**Crystals of space group R32: band gaps**

This section reports the band gaps of 15 crystals of space group R32. The values were computed at the HSE06 level using VASP 6.6.1. The geometries used here come from an earlier relaxation with PBE. The column of mean atomic masses is derived from the formula, not from the calculations.

```
crystal	band gap (eV)	mean atomic mass (u)
SnPbO3	2.5	75
LaSc2BiO6	2.9	53
LaAl2BiO6	3.7	50
LaIn2BO6	2.0	48
BaHfAl2O6	4.6	47
Sc4Se3O3	1.5	46
ZnSnO3	2.7	46
ScInO3	4.3	42
LaYSc2O6	5.6	41
LaGa2BO6	2.8	39
LaIn3B4O12	5.0	36
LaAl2BO6	4.5	30
YScAl2O6	5.8	28
BaAl2B2O7	6.3	27
Ca2SiCO6	5.6	22
```

The band gap and the mean atomic mass tend to move in opposite directions. The tendency does not hold for BaHfAl2O6 and LaGa2BO6: BaHfAl2O6 has the larger band gap, 4.6 eV against 2.8 eV, but a higher mean atomic mass, 47 u against 39 u. Whether each of these crystals can actually be made is not shown by such calculations. Some are known only on paper.